For 11 crystals that contain arsenic, the formation energy, maximum atomic spin moment and volume per atom were calculated with PBE using VASP, and the results are gathered in the following table. The column of mean atomic masses stands apart from the rest, as these values follow from the formula rather than from the calculations.

```
crystal,structure,mean atomic mass (u),formation energy (eV/atom),max. spin moment of an atom (μB),volume per atom (Å³)
MnCr11As7,Pm,61,-0.04,2.82,14.0
Li7MnAs4,P-42m,34,-0.50,2.36,19.0
Nb4Mn4As7,Fmm2,74,-0.28,2.15,15.1
LaFe2As2,P3_221,80,-0.58,1.73,18.6
V2Rh3Sn2As,Pbam,90,-0.26,1.54,16.0
MnCoAs6P2,P-31c,63,-0.07,0.96,16.6
NiAsP4,Pna2_1,43,-0.03,0.00,17.1
Ti2CoNi2As4,Cmce,64,-0.40,0.00,14.5
SrNi4As6,C2/c,70,-0.38,0.00,17.5
Zr6Ni16SiAs6,Fm-3m,68,-0.62,0.00,13.5
Ni2PbAs,Pnma,100,-0.06,0.00,16.6
```

The maximum atomic spin moment offers little guidance as to the mean atomic mass here, since the two show no clear connection across the table. The 5 crystals that contain nickel have a mean maximum atomic spin moment of 0.00 μB, while the remaining ones have a mean of 1.93 μB.